## Films that contain phosphorus, calculated electron affinity and band gap

Below are electron affinity and band gap of 9 films that contain phosphorus. All values come from rSCAN calculations in GPAW. Before the calculations, each structure was relaxed with PBEsol.

```json
[
  {"crystal": "AlGa2AsP2(11-20)", "crystal structure": "P3m1", "film": "5.9 Å", "electron affinity (eV)": 5.11, "band gap (eV)": 0.575},
  {"crystal": "BP(10-10)", "crystal structure": "wurtzite", "film": "11.0 Å", "electron affinity (eV)": 4.51, "band gap (eV)": 0.699},
  {"crystal": "GaP(110)", "crystal structure": "zinc blende", "film": "9.6 Å", "electron affinity (eV)": 4.44, "band gap (eV)": 1.218},
  {"crystal": "AlGaInP3(11-20)", "crystal structure": "P3m1", "film": "7.9 Å", "electron affinity (eV)": 4.16, "band gap (eV)": 1.614},
  {"crystal": "GaInP2(11-20)", "crystal structure": "R3m", "film": "8.0 Å", "electron affinity (eV)": 4.04, "band gap (eV)": 1.583},
  {"crystal": "AlP(10-10)", "crystal structure": "wurtzite", "film": "16.7 Å", "electron affinity (eV)": 3.88, "band gap (eV)": 2.132},
  {"crystal": "GaAlP2(100)", "crystal structure": "Pmn2_1", "film": "3.8 Å", "electron affinity (eV)": 3.81, "band gap (eV)": 2.389},
  {"crystal": "Ga4Sb2AsP(010)", "crystal structure": "Cm", "film": "4.1 Å", "electron affinity (eV)": 3.78, "band gap (eV)": 1.560},
  {"crystal": "Al4AsP3(010)", "crystal structure": "Cm", "film": "3.9 Å", "electron affinity (eV)": 3.77, "band gap (eV)": 2.462}
]
```

Crystals with a larger band gap mostly have a smaller electron affinity. AlGaInP3(11-20) departs from this. Its band gap is larger than that of Ga4Sb2AsP(010) (1.614 eV against 1.560 eV), yet its electron affinity is larger (4.16 eV against 3.78 eV). The largest electron affinity is found for AlGa2AsP2(11-20) and the smallest electron affinity for Al4AsP3(010), at 5.11 eV and 3.77 eV.